## Results: bulk modulus, mean nearest-neighbour distance and minimum optical phonon frequency for crystals of two elements

I ran PBE calculations in CP2K for 10 crystals of two elements and collected their bulk modulus, mean nearest-neighbour distance and minimum optical phonon frequency in the table below.

```
crystal,bulk modulus (GPa),mean nearest-neighbour distance (Å),min. optical phonon at Γ (cm⁻¹)
BN (wurtzite),366,1.57,475.15
CdO (P4_2/mnm),82,2.21,32.91
CeO2 (fluorite),172,2.37,285.83
SiGe (Pmna),74,2.40,72.39
SiGe (P3m1),74,2.41,64.73
Pt2Si (antifluorite),210,2.49,157.71
ZnSe (wurtzite),56,2.49,52.59
TaRu3 (Cu3Au type),277,2.75,115.54
NbW (Cmmm),233,2.80,162.59
GaPb4 (I4/mmm),39,3.38,-78.38
```

Of all entries, BN comes out with the highest bulk modulus (366 GPa). The lowest bulk modulus is that of GaPb4, at 39 GPa. On the whole, the minimum optical phonon frequency is higher where the bulk modulus is higher. One pair that does not fit is TaRu3 (bulk modulus 277 GPa, minimum optical phonon frequency 115.54 cm⁻¹) and CeO2 (bulk modulus 172 GPa, minimum optical phonon frequency 285.83 cm⁻¹). The bulk modulus of TaRu3 is higher, and still its minimum optical phonon frequency is lower. A negative entry in the phonon column marks an imaginary frequency. I take that as a sign that this form of the structure is not stable.